# A table of point defects in crystals that contain indium with their distance to the site's neighbours and change in volume per atom

Here are 11 point defects in crystals that contain indium. For each one the table gives the distance to the site's neighbours and change in volume per atom. These are calculated values, from PBE+D3(BJ) runs in GPAW.

```json
[
  {"crystal": "GaIn3Te2Se2", "crystal structure": "P3m1", "defect": "16.7% Si", "mean distance to neighbours (Å)": 2.578, "change in volume (%)": -2.36},
  {"crystal": "Al2Ga5InSe8", "crystal structure": "P3m1", "defect": "12.5% Cl", "mean distance to neighbours (Å)": 2.651, "change in volume (%)": -1.93},
  {"crystal": "GaIn3S4", "crystal structure": "P3m1", "defect": "25% Cl", "mean distance to neighbours (Å)": 2.790, "change in volume (%)": -1.46},
  {"crystal": "GaIn3TeSe3", "crystal structure": "P3m1", "defect": "8.33% Si", "mean distance to neighbours (Å)": 2.437, "change in volume (%)": -0.88},
  {"crystal": "Ga3InS4", "crystal structure": "P3m1", "defect": "Si-doped, cell of 32 atoms", "mean distance to neighbours (Å)": 2.275, "change in volume (%)": -0.63},
  {"crystal": "In2Te3", "crystal structure": "R-3m", "defect": "8.33% Bi", "mean distance to neighbours (Å)": 3.124, "change in volume (%)": -0.08},
  {"crystal": "GaIn3Se4", "crystal structure": "Pm", "defect": "8.33% Sn", "mean distance to neighbours (Å)": 2.710, "change in volume (%)": 0.63},
  {"crystal": "Ga2In6Se5S3", "crystal structure": "Pm", "defect": "20% Br", "mean distance to neighbours (Å)": 2.812, "change in volume (%)": 1.04},
  {"crystal": "InSbTe2Se", "crystal structure": "R3m", "defect": "25% Bi", "mean distance to neighbours (Å)": 2.970, "change in volume (%)": 1.18},
  {"crystal": "GaInTeSe", "crystal structure": "P-6m2", "defect": "25% Bi", "mean distance to neighbours (Å)": 2.987, "change in volume (%)": 1.30},
  {"crystal": "InSe", "crystal structure": "P6_3/mmc", "defect": "6.25% Pb", "mean distance to neighbours (Å)": 2.854, "change in volume (%)": 1.70}
]
```

- Crystals with a larger distance to the site's neighbours tend to have a larger change in volume per atom as well. The rule is not strict.
- Al2Ga5InSe8 with 12.5% Cl and Si-doped Ga3InS4 break the pattern. With 2.651 Å against 2.275 Å, Al2Ga5InSe8 with 12.5% Cl has the larger distance to the site's neighbours. Its change in volume per atom of -1.93 % is smaller than the -0.63 % of Si-doped Ga3InS4.
- InSe with 6.25% Pb has the largest change in volume per atom in the table, at 1.70 %. GaIn3Te2Se2 with 16.7% Si has the smallest change in volume per atom, at -2.36 %.